Let us work through a set of 8 crystals that contain tin. Their elastic constant C44, formation energy, elastic constant C11 and elastic constant C12 were calculated with MACE at the MACE-MPA-0 level and are listed below. Keep in mind that some of these crystals exist only on paper, and calculations of this kind cannot tell us whether all of them can be made.

<table>
<tr><th>crystal</th><th>C44 (GPa)</th><th>formation energy (eV/atom)</th><th>C11 (GPa)</th><th>C12 (GPa)</th></tr>
<tr><td>Hf2SiSnO8 (I-4m2)</td><td>28.40</td><td>-2.9111</td><td>312</td><td>109</td></tr>
<tr><td>Mg3ZnSn2O8 (R-3m)</td><td>55.85</td><td>-2.1820</td><td>247</td><td>103</td></tr>
<tr><td>CuSnO3 (R3c)</td><td>32.42</td><td>-1.2582</td><td>237</td><td>152</td></tr>
<tr><td>BaSc2SnO6 (R3)</td><td>45.54</td><td>-2.9145</td><td>237</td><td>92</td></tr>
<tr><td>Ni2PdSn (Heusler)</td><td>87.02</td><td>-0.2271</td><td>156</td><td>157</td></tr>
<tr><td>CoAu2Sn (Heusler)</td><td>17.28</td><td>0.2095</td><td>97</td><td>113</td></tr>
<tr><td>Ag2AuSn (Heusler)</td><td>26.97</td><td>-0.0082</td><td>59</td><td>80</td></tr>
<tr><td>SrSn3 (Cu3Au type)</td><td>23.82</td><td>-0.3901</td><td>53</td><td>27</td></tr>
</table>

In most rows, the formation energy is lower when the elastic constant C11 is higher. This is a tendency rather than a strict rule. Compare CoAu2Sn and SrSn3. CoAu2Sn has the higher elastic constant C11, 97 GPa against 53 GPa. But its formation energy, 0.2095 eV/atom, is higher than the -0.3901 eV/atom of SrSn3. The highest formation energy in the table belongs to CoAu2Sn (0.2095 eV/atom). The lowest belongs to BaSc2SnO6 (-2.9145 eV/atom). The mean formation energy is -2.3164 eV/atom for the 4 crystals that contain oxygen and -0.1040 eV/atom for those that do not.